## Lattice parameter b and volume per atom across a set of crystals of space group Pnnm

In the following table, 7 crystals of space group Pnnm are compared by their lattice parameter b and volume per atom. These values come from calculations with HSE06 in VASP 6.6.1.

\begin{tabular}{lrr}
\hline
crystal & b (Å) & volume per atom (Å³) \\
\hline
CN & 5.262 & 6.08 \\
SiN & 7.215 & 12.43 \\
Mg2C3 & 6.395 & 12.52 \\
LaAuO2 & 6.450 & 17.12 \\
LaAuS2 & 7.328 & 25.75 \\
LaAuSe2 & 7.582 & 28.79 \\
LaAuTe2 & 8.059 & 34.99 \\
\hline
\end{tabular}

LaAuTe2 has the largest volume per atom in the table (34.99 Å³), while the smallest volume per atom belongs to CN (6.08 Å³). When the crystals are compared, those with a larger volume per atom usually also show a larger lattice parameter b, though there may be exceptions. Mg2C3 and SiN go against this tendency. Mg2C3 has the larger volume per atom of the two (12.52 Å³ against 12.43 Å³), but its lattice parameter b (6.395 Å) is smaller than that of SiN (7.215 Å). For LaAuO2 17.12 Å³, LaAuS2 25.75 Å³, LaAuSe2 28.79 Å³, LaAuTe2 34.99 Å³, where only one element is replaced by the next one down its group, the volume per atom goes up with each step. The 4 crystals that contain lanthanum have a mean volume per atom of 26.66 Å³, while the others have a mean volume per atom of 10.34 Å³.